The table lists density of states near the Fermi level and formation energy for 16 crystals that contain nickel, calculated with PBE in the unnamed plane-wave code.

| crystal | structure | DOS within 0.2 eV of the Fermi level (states/eV per atom) | formation energy (eV/atom) |
|---|---|---|---|
| Ni2SiGe | P2_1 | 0.4 | -0.26 |
| Ni3AuSn4 | C2/m | 0.5 | -0.22 |
| NiS | R3m | 0.5 | -0.37 |
| FeNi | P4/mmm | 0.6 | -0.07 |
| NiPd2PtSi4 | Pm | 0.3 | -0.55 |
| TiAl2CoNi2 | Amm2 | 0.7 | -0.47 |
| CoNi6Pt | P4/mmm | 1.5 | -0.03 |
| Ni3Pd3Sn2 | Pm | 0.6 | -0.28 |
| NiSnBi2O6 | Cm | 0.0 | -1.12 |
| TaAl2Ni | I4/mmm | 0.7 | -0.06 |
| Sc2Ni2Br3N3 | P-6m2 | 0.3 | -0.32 |
| Mn3Ni3AsP2 | P-6 | 0.7 | -0.46 |
| Fe2Co3Ni2 | I4mm | 1.0 | 0.01 |
| Fe4Co3Ni | Im-3m | 1.0 | -0.02 |
| AlNi | CsCl type | 0.4 | -0.66 |
| Ni3IrSi2Ge2 | I4mm | 0.2 | -0.34 |

The highest formation energy in the table belongs to Fe2Co3Ni2 (0.01 eV/atom), the lowest to NiSnBi2O6 (-1.12 eV/atom). As a rule, though not without exceptions, the density of states near the Fermi level is higher for crystals whose formation energy is higher. A departure from this pattern is seen for Ni2SiGe and TiAl2CoNi2. Their formation energies are -0.26 eV/atom and -0.47 eV/atom, so Ni2SiGe has the higher formation energy, but the densities of states near the Fermi level are 0.4 states/eV per atom and 0.7 states/eV per atom, so the density of states near the Fermi level of Ni2SiGe is lower. The comparison of Ni3AuSn4 with Mn3Ni3AsP2 also runs against the tendency. The formation energy of Ni3AuSn4 is higher (-0.22 eV/atom versus -0.46 eV/atom), but its density of states near the Fermi level is lower (0.5 states/eV per atom versus 0.7 states/eV per atom).